## Table: maximum atomic spin moment, formation energy, lattice parameter b and lattice parameter c of crystals of space group Ccc2 that contain oxygen

This table holds maximum atomic spin moment, formation energy, lattice parameter b and lattice parameter c of 7 crystals of space group Ccc2 that contain oxygen, each computed with PBE+U using VASP 6.6.1.

```
crystal  max. spin moment of an atom (μB)  formation energy (eV/atom)  b (Å)  c (Å)
FeHgBO4                              4.20                      -1.747  14.84   6.29
CaMnCO4                              4.49                      -2.370  15.82   6.09
SrFeBO4                              4.18                      -2.663  16.18   6.09
CaCoCO4                              2.60                      -2.188  15.43   5.97
CaCrBO4                              2.92                      -2.733  16.01   5.77
CrCdBO4                              2.92                      -2.084  15.73   5.76
MgCrBO4                              2.87                      -2.574  14.42   5.08
```

The maximum atomic spin moment and the lattice parameter c tend to rise together, with some exceptions. CrCdBO4 and CaCoCO4 run against this: CrCdBO4 has the larger maximum atomic spin moment (2.92 μB against 2.60 μB), yet its lattice parameter c is smaller, 5.76 Å against 5.97 Å. Mean lattice parameter c: 5.54 Å for the 3 crystals that contain chromium, 6.11 Å for the rest. Of all entries, FeHgBO4 has the largest lattice parameter c at 6.29 Å, while MgCrBO4 has the smallest at 5.08 Å.